# Formation energy, density and volume per atom of crystals that contain scandium

This section reports calculated formation energy, density and volume per atom for 13 crystals that contain scandium. All values come from PBE calculations carried out in VASP.

| crystal | formation energy (eV/atom) | density (g/cm³) | volume per atom (Å³) |
|---|---|---|---|
| ScIn3N4 (P-43m) | −0.3188 | 5.883 | 15.72 |
| Sc2Ga3InN6 (Cm) | −0.5372 | 5.954 | 11.57 |
| ScGaAu (P6_3mc) | −0.7320 | 9.226 | 18.70 |
| NaSc2AgTe4 (P4/mmm) | −0.8217 | 5.647 | 26.88 |
| YSc2In2N5 (I4mm) | −0.9239 | 6.175 | 12.87 |
| Sc2GeTe2Se2 (Pmm2) | −0.9596 | 5.069 | 26.94 |
| NaSc2AgTeSe3 (Pmmm) | −1.0516 | 5.271 | 23.05 |
| Sc5GaN6 (C2/m) | −1.5661 | 4.643 | 11.28 |
| Sc7InN8 (Cmmm) | −1.6199 | 4.793 | 11.73 |
| Sc3SN2 (Immm) | −1.7922 | 3.969 | 13.60 |
| CuScO2 (R3m) | −2.0591 | 4.478 | 13.02 |
| ScHF2 (P4/mmm) | −2.7076 | 2.163 | 16.11 |
| ScInSi2O7 (C2) | −2.7096 | 4.078 | 12.14 |

There is a general tendency for the density to be higher where the formation energy is higher, although the pattern is not strict. ScIn3N4 and ScGaAu illustrate an exception: the formation energy of ScIn3N4 (−0.3188 eV/atom) is higher than that of ScGaAu (−0.7320 eV/atom), but the density of ScIn3N4 (5.883 g/cm³) is lower than that of ScGaAu (9.226 g/cm³). Of the crystals listed, ScIn3N4 has the highest formation energy, at −0.3188 eV/atom, and ScInSi2O7 the lowest formation energy, at −2.7096 eV/atom.